# Density, volume per atom and formation energy of crystals of space group Cm that contain sulfur

For 7 crystals of space group Cm that contain sulfur, the table reports the density, volume per atom and formation energy, computed at the optB88-vdW level in CP2K 2026.2. The mean atomic mass is determined by the formula and is therefore independent of the method used.

```
crystal     density (g/cm³)  mean atomic mass (u)  volume per atom (Å³)  formation energy (eV/atom)
GeSn2Se3S3            4.880                    71                 24.32                     -0.2903
MoSnS4                4.421                    57                 21.47                     -0.4809
Pd2SiGeS6             3.931                    51                 21.37                     -0.5883
TiSn2Se3S3            4.666                    69                 24.45                     -0.6361
ZrSn2Se3S3            4.768                    74                 25.61                     -0.7313
HfSn2Se3S3            5.447                    83                 25.37                     -0.7448
NbMoSe2S2             5.568                    68                 20.42                     -0.9591
```

- A larger volume per atom goes, for most of the crystals, with a higher mean atomic mass.
- MoSnS4 and NbMoSe2S2 run against the tendency: with a volume per atom of 21.47 Å³ against 20.42 Å³, MoSnS4 has the larger volume per atom, whereas its mean atomic mass, 57 u against 68 u, is lower.
- Values of the volume per atom lie between 20.42 Å³, for NbMoSe2S2, and 25.61 Å³, for ZrSn2Se3S3.

Calculations of this kind do not show whether all of these crystals can be made. Some of them exist only on paper.